Below we give the volume per atom and density for 13 crystals that contain copper, as calculated with HSE06 in the unnamed code. The mean atomic mass does not come from the calculations but follows directly from the formula.

\begin{tabular}{lrrrr}
\hline
crystal & structure & mean atomic mass (u) & volume per atom (Å³) & density (g/cm³) \\
\hline
Cu2Sn3 & P-3m1 & 96.6 & 21.35 & 7.52 \\
InCu6Sn & P-6m2 & 76.9 & 14.35 & 8.89 \\
NbCu2 & Immm & 73.3 & 13.92 & 8.75 \\
GaCuTeS & Cc & 73.2 & 22.95 & 5.30 \\
SrCu2Ge2 & I4/mmm & 72.0 & 18.72 & 6.39 \\
Ti2CuRu & P4/mmm & 65.1 & 14.31 & 7.55 \\
CuGeAsS & R3m & 60.8 & 20.32 & 4.97 \\
ZnCuAgSnS4 & I-4 & 60.5 & 21.68 & 4.63 \\
Cu7Si & Fm-3m & 59.1 & 11.94 & 8.22 \\
TiZnCu2Se2S2 & Fmm2 & 57.8 & 20.71 & 4.63 \\
Sc3CoCu2 & P-3m1 & 53.5 & 16.49 & 5.39 \\
Cu3AsS4 & P-43m & 49.2 & 18.42 & 4.44 \\
Y2ScCu3O6 & C2/m & 42.5 & 14.44 & 4.88 \\
\hline
\end{tabular}

The mean atomic mass and the density follow a common trend: where the mean atomic mass is higher, the density is usually higher too. One exception is GaCuTeS: its mean atomic mass is higher than that of Cu7Si (73.2 u against 59.1 u), yet its density is lower (5.30 g/cm³ against 8.22 g/cm³). Density is the mean atomic mass divided by the volume per atom. In GaCuTeS each atom occupies 22.95 Å³, against 11.94 Å³ in Cu7Si, and this more than compensates for the heavier atoms, so GaCuTeS is the less dense crystal. InCu6Sn has the highest density in the table (8.89 g/cm³), and Cu3AsS4 has the lowest density (4.44 g/cm³). For the 5 entries that contain sulfur, the average density comes to 4.79 g/cm³, while the remaining entries average 7.20 g/cm³. NbCu2 and SrCu2Ge2 show that a similar mean atomic mass (73.3 u, 72.0 u) does not imply a similar density (8.75 g/cm³, 6.39 g/cm³).